# Table of degree of spin polarisation near the Fermi level and volume per atom for crystals of two elements

This table covers 9 crystals of two elements. Its columns give the degree of spin polarisation near the Fermi level and volume per atom. The numbers come from PBEsol calculations run in VASP 6.6.1.

| crystal | degree of spin polarisation (%) | volume per atom (Å³) |
|---|---|---|
| ErAs (rock salt) | 90.6 | 23.38 |
| Ni4Rh (R-3m) | 56.1 | 11.23 |
| Fe3Si (Cu3Au type) | 50.3 | 10.95 |
| MnFe5 (P-3m1) | 45.3 | 10.76 |
| Mn2Cr (Fmmm) | 40.2 | 10.71 |
| Fe2Ge (P6_3/mmc) | 40.2 | 11.67 |
| TiGa2 (P6/mmm) | 33.3 | 15.26 |
| FePb (P6/mmm) | 26.2 | 19.14 |
| GaRu2 (P6_3/mmc) | 4.7 | 13.72 |

Next, compare the degree of spin polarisation near the Fermi level with the volume per atom. In this table, the two show no clear relation. Let us start with the volume per atom. ErAs has the largest volume per atom in the table, at 23.38 Å³. Mn2Cr has the smallest, at 10.71 Å³.